## Table of point defects in crystals that contain fluorine with gap between filled and empty levels and substitution energy

We tabulate the gap between filled and empty levels and substitution energy for 8 point defects in crystals that contain fluorine. Every entry was calculated. The method is PBEsol, and the program is GPAW.

```
crystal  crystal structure                                                             defect  gap between filled and empty levels (eV)  substitution energy (eV)
PbF2              fluorite                                         Sb-doped, cell of 24 atoms                                       0.9                       2.5
KGaF4                I-4m2                                         Zn-doped, cell of 30 atoms                                       0.5                       3.8
CsBrF4                Immm                                         Se-doped, cell of 24 atoms                                       1.0                      −1.5
Sr2AsF              P4/mmm  Te-doped, −3% biaxial strain in the (001) plane, cell of 32 atoms                                       0.0                      −0.1
YF3              ReO3 type                                         In-doped, cell of 32 atoms                                       6.0                       6.5
PbBrF               P4/nmm                                          I-doped, cell of 24 atoms                                       2.2                       0.5
BaSnF6                 R-3                                         In-doped, cell of 32 atoms                                       0.0                       4.0
PH4F                P6_3mc                                         Se-doped, cell of 36 atoms                                       0.0                       4.9
```

No clear link between the gap between filled and empty levels and the substitution energy appears in this table.